## Calculated work function, surface energy and maximum atomic spin moment of films that contain nickel

We calculated the work function, surface energy and maximum atomic spin moment of 8 films that contain nickel with PBEsol+SOC in VASP. The results are collected in the table below. All structures had first been relaxed with PBEsol. The properties were then calculated with another method.

| crystal | crystal structure | film | work function (eV) | surface energy (J/m²) | max. spin moment of an atom (μB) |
|---|---|---|---|---|---|
| MnGaNi2(100) | I4/mmm | 3.7 Å | 4.4 | 2.04 | 3.849 |
| InNi3(10-10) | P6_3/mmc | 4.6 Å | 4.5 | 1.53 | 0.385 |
| Co4Ni(001) | C2/m | 10.5 Å | 4.6 | 3.10 | 1.834 |
| CoNi(11-20) | WC type | 3.7 Å | 4.6 | 2.87 | 1.925 |
| FeNi(110) | P4/mmm | 7.0 Å | 4.7 | 2.76 | 2.889 |
| AlNi3(311) | Cu3Au type | 4.2 Å | 4.7 | 2.64 | 0.340 |
| FeNi3(311) | Cu3Au type | 4.2 Å | 4.8 | 2.74 | 2.990 |
| CoNi2(0001) | P-3m1 | 6.0 Å | 5.0 | 2.17 | 1.756 |

For these crystals, the work function and the maximum atomic spin moment are not related in any obvious way. The maximum atomic spin moment is largest for MnGaNi2(100), at 3.849 μB, and smallest for AlNi3(311), at 0.340 μB.